## A table of computed maximum zone-centre phonon frequency without LO shift, minimum optical phonon frequency and density for crystals of space group Fmmm

Using PET-OMat-S in UPET, we computed the maximum zone-centre phonon frequency without LO shift, minimum optical phonon frequency and density of 20 crystals of space group Fmmm. The table summarizes these results.

| crystal | max. phonon at Γ, no LO shift (cm⁻¹) | min. optical phonon at Γ (cm⁻¹) | density (g/cm³) |
|---|---|---|---|
| CoPdB | 447.1 | −170.4 | 9.32 |
| ZrMoSi | 420.3 | 127.6 | 7.20 |
| Nb3Al7Ni2 | 369.2 | −102.0 | 5.24 |
| Fe2Co3Ni3 | 301.1 | 110.7 | 8.77 |
| MnFe3Co2Ni2 | 296.6 | −95.2 | 8.17 |
| Fe4Ni | 295.5 | 50.3 | 8.21 |
| Fe2Ru | 281.1 | 74.9 | 9.24 |
| Co7Rh | 253.3 | 120.3 | 9.40 |
| WMo6 | 247.5 | 60.1 | 11.37 |
| W4Mo3 | 236.3 | 58.1 | 15.16 |
| Ta2WMo2 | 231.2 | 69.8 | 14.60 |
| ReMo2 | 227.2 | 95.7 | 13.46 |
| NbW6 | 223.6 | 52.1 | 17.27 |
| InTlAsCl | 212.7 | 22.7 | 6.02 |
| InTlAsBr | 205.0 | 13.2 | 6.37 |
| Re2W | 186.1 | −91.2 | 19.87 |
| CaBiI | 185.7 | 25.9 | 5.96 |
| TaNb4 | 166.8 | 30.3 | 10.03 |
| TaNb2 | 163.1 | 88.5 | 11.10 |
| Ta6W | 161.2 | 33.1 | 16.81 |

The table gives no clear link between the density and the minimum optical phonon frequency.

The phonon frequencies are tabulated below. A negative value represents an imaginary mode. Such a mode means the structure is not stable in this form.